Electron affinity, minimum direct gap and ionisation energy, computed for sheets that contain selenium

The following table gives electron affinity, minimum direct gap and ionisation energy for 8 sheets that contain selenium, as calculated by GPAW at the PBEsol level. All structures had been relaxed beforehand using PBE+D3(BJ).

| crystal | form | electron affinity (eV) | minimum direct gap (eV) | ionisation energy (eV) |
|---|---|---|---|---|
| Bi2TeSe2 | single layer | 4.60 | 1.302 | 5.73 |
| HfSeS | parallel, S over Se | 5.27 | 1.362 | 5.71 |
| Sc2CdSe4 | parallel, Se over Se | 4.32 | 1.333 | 5.55 |
| PtSnSe4 | single layer | 4.70 | 1.228 | 5.46 |
| InSe | turned 180°, Se over a hollow | 4.49 | 1.018 | 5.45 |
| BiSbTeSe2 | 3 layers | 4.83 | 0.429 | 5.26 |
| WMoSe4 | 2 layers | 3.97 | 1.288 | 5.06 |
| LiHf2CuSe5 | single layer | 4.28 | 0.311 | 4.59 |

In most cases, the larger the minimum direct gap, the higher the ionisation energy. WMoSe4 and InSe do not follow this tendency. The minimum direct gap of WMoSe4 is larger (1.288 eV vs. 1.018 eV), yet its ionisation energy is lower than that of InSe (5.06 eV vs. 5.45 eV).